Calculated electron affinity and band gap of 9 films that contain oxygen are given below. Method: PBE. Program: Quantum ESPRESSO. Geometry relaxation was done separately, with PBEsol.

| crystal | crystal structure | film | electron affinity (eV) | band gap (eV) |
|---|---|---|---|---|
| AlCoO3(10-11) | R-3 | 7.9 Å | 5.61 | 0.201 |
| Ga2O3(100) | – | 12 Å, Ga at the surface | 4.72 | 2.298 |
| Ga3InO6(100) | – | 12 Å, In at the surface | 4.48 | 2.200 |
| TaAlO4(100) | C2/m | 11.6 Å | 3.60 | 4.030 |
| ZrHfO4(010) | P2_1/m | 5.2 Å | 2.34 | 3.002 |
| SiO2(100) | P4_32_12 | 7.6 Å | 2.30 | 5.686 |
| HfO2(100) | P4_2/nmc | 5.3 Å | 2.08 | 2.454 |
| LaYO3(11-20) | P3m1 | 3.8 Å | 1.52 | 2.851 |
| BeO(10-10) | wurtzite | 7.0 Å | 1.43 | 5.595 |

Of the crystals listed, SiO2(100) has the largest band gap and AlCoO3(10-11) the smallest. Crystals with a larger electron affinity mostly have a smaller band gap. TaAlO4(100) and HfO2(100) depart from this. The electron affinity of TaAlO4(100) is larger (3.60 eV against 2.08 eV), but its band gap is larger (4.030 eV against 2.454 eV). The same departure occurs for SiO2(100) relative to LaYO3(11-20): with electron affinity at 2.30 eV against 1.52 eV, the band gap of SiO2(100) is larger, at 5.686 eV against 2.851 eV. The electron affinity of ZrHfO4(010) (2.34 eV) is close to that of SiO2(100) (2.30 eV). Their band gaps differ clearly: 3.002 eV against 5.686 eV.